## Calculated band gap and density of crystals that contain sodium

The table below lists the band gap and density of 8 crystals that contain sodium. All values were calculated with rVV10 in the unnamed code.

```
crystal    structure  band gap (eV)  density (g/cm³)
NaCNO             Cm           4.25             1.96
Na2C2SN2O         Pm           3.49             1.80
Na2TeO3         Pma2           2.37             3.81
Na2ReCl6         R-3           0.95             3.39
NaCa2OsO6      Fm-3m           0.00             5.05
NaSbTeS         Pmm2           0.00             4.59
NaHgB2C2       P-3m1           0.00             6.33
NaInS           Pma2           0.00             3.38
```

Looking down the table, one sees that the density mostly runs opposite to the band gap: crystals with a larger band gap usually have a lower density. A comparison of Na2TeO3 with NaInS runs against this tendency: Na2TeO3 has a larger band gap (2.37 eV against 0.00 eV), and yet its density, 3.81 g/cm³, is higher than the 3.38 g/cm³ of NaInS.